### Calculated lattice parameter a, elastic constant C12 and elastic constant C11 of crystals of space group P-6m2

For 8 crystals of space group P-6m2 we computed the lattice parameter a, elastic constant C12 and elastic constant C11 at the PBE+D3(BJ) level in Quantum ESPRESSO. The results are given in the following table. The mean atomic mass is not a calculated result. It follows directly from the formula.

<table>
<tr><th>crystal</th><th>a (Å)</th><th>C12 (GPa)</th><th>C11 (GPa)</th><th>mean atomic mass (u)</th></tr>
<tr><td>InTe</td><td>4.32</td><td>17.55</td><td>51.2</td><td>121</td></tr>
<tr><td>GaInS2</td><td>3.73</td><td>26.88</td><td>88.1</td><td>62</td></tr>
<tr><td>InBAsN</td><td>3.48</td><td>152.90</td><td>299.5</td><td>54</td></tr>
<tr><td>AlBSbN</td><td>3.47</td><td>131.90</td><td>309.7</td><td>43</td></tr>
<tr><td>GaBAsN</td><td>3.29</td><td>139.45</td><td>387.2</td><td>42</td></tr>
<tr><td>AlBAsN</td><td>3.26</td><td>143.83</td><td>400.4</td><td>32</td></tr>
<tr><td>AlBPN</td><td>3.16</td><td>161.18</td><td>438.6</td><td>21</td></tr>
<tr><td>GeSiC2</td><td>3.16</td><td>159.15</td><td>478.8</td><td>31</td></tr>
</table>

Broadly speaking, the crystals whose mean atomic mass is higher are the ones whose elastic constant C12 is lower. The trend does not hold for InBAsN and GaBAsN. The mean atomic mass is 54 u for InBAsN and 42 u for GaBAsN, while the elastic constant C12 is 152.90 GPa for InBAsN, which is higher than the 139.45 GPa of GaBAsN. On average, the elastic constant C12 is 65.78 GPa for the 3 crystals that contain indium and 147.10 GPa for all others. The elastic constant C12 is highest for AlBPN (161.18 GPa) and lowest for InTe (17.55 GPa). The series AlBAsN 143.83 GPa, GaBAsN 139.45 GPa, InBAsN 152.90 GPa differs in one element only, taken further down the same group each time. The elastic constant C12 goes up at some steps and down at others.